Below are 6 films with (0001) faces. For each one the table gives the surface energy and mean nearest-neighbour distance, as calculated with EAM in LAMMPS 22 Jul 2025.

```
crystal      crystal structure    film  surface energy (J/m²)  mean nearest-neighbour distance (Å)
Co(0001)              P6_3/mmc  14.1 Å                   2.31                               2.4810
Ru(0001)                   hcp  10.7 Å                   3.03                               2.6582
TiTa2(0001)              P-3m1   5.7 Å                   2.32                               2.6907
Au(0001)                   hcp   9.6 Å                   1.19                               2.7780
Ag(0001)                  R-3m  21.3 Å                   0.62                               2.8800
Zr(0001)                   hcp  12.8 Å                   1.53                               3.1497
```

In most cases, the crystals with a higher surface energy show a smaller mean nearest-neighbour distance. Counterexample: Ru(0001), surface energy 3.03 J/m², mean nearest-neighbour distance 2.6582 Å, against Co(0001), surface energy 2.31 J/m², mean nearest-neighbour distance 2.4810 Å. The surface energy is higher for Ru(0001), the mean nearest-neighbour distance larger. At the top end of the mean nearest-neighbour distance range sits Zr(0001) with 3.1497 Å, and at the bottom end sits Co(0001) with 2.4810 Å.